Table: band gaps of crystals that contain chlorine

The table below lists the band gaps of 12 crystals that contain chlorine, calculated with r2SCAN in Quantum ESPRESSO. The crystal structures had been relaxed with LDA before these calculations were carried out. The mean atomic mass is determined by the formula and does not depend on the calculations.

```
crystal	structure	mean atomic mass (u)	band gap (eV)
KCl	CsCl type	37.27	6.25
Na3ICl2	P-6m2	44.46	3.31
K2BrCl	R-3m	48.39	5.43
K3ICl2	P-6m2	52.52	4.08
K4IBrCl2	P2/m	54.26	4.81
K2ICl	R-3m	60.14	4.61
CsKCl2	P4/mmm	60.73	5.63
BaClF	half-Heusler	63.93	6.71
Ag2Cl3	R-3c	64.42	0.00
Rb3ICl2	P-6m2	75.70	4.11
CsCl	CsCl type	84.18	5.78
Au2Cl3	R-3c	100.06	0.00
```

The series Na3ICl2 3.31 eV, K3ICl2 4.08 eV, Rb3ICl2 4.11 eV differs in one element only, taken successively down its group. Along it, the band gap rises each time. For this set of crystals, the mean atomic mass neither rises nor falls consistently with the band gap.